The maximum instantaneous d-shell moment and maximum lasting d-shell moment of 13 crystals that contain lead are tabulated below. I obtained them from calculations with PBEsol+DMFT, carried out in w2dynamics. The crystal structures were relaxed beforehand with r2SCAN. The calculations assume a paramagnet at 600 K.

```
crystal       structure  max. instantaneous moment of a d shell (μB)  max. lasting moment of a d shell (μB)
Ni3Pb        Cu3Au type                                          1.0                                   0.10
Mn4Co8Pb3Sb       Pm-3m                                          3.8                                   3.69
PdPb3O4          I4/mmm                                          0.9                                   0.02
Fe2Sn3Pb           Fmm2                                          2.3                                   1.72
Fe2SnPb3           Fmm2                                          2.6                                   2.27
FeGePb             Pbcm                                          2.3                                   1.63
InFe2Pb            Imm2                                          2.4                                   1.95
FeGePb         P4_2/mcm                                          2.4                                   1.88
VPb2O4           I4/mmm                                          1.6                                   0.71
InRu2Pb3           Fmmm                                          1.5                                   0.18
Ti2Pb2O5         P4/mmm                                          1.2                                   0.11
Mn3Pb              P4mm                                          3.8                                   3.68
PdPb          NiAs type                                          0.7                                   0.02
```

Sorting the table by maximum lasting d-shell moment puts most crystals in a similar order by maximum instantaneous d-shell moment, so a larger maximum lasting d-shell moment usually means a larger maximum instantaneous d-shell moment.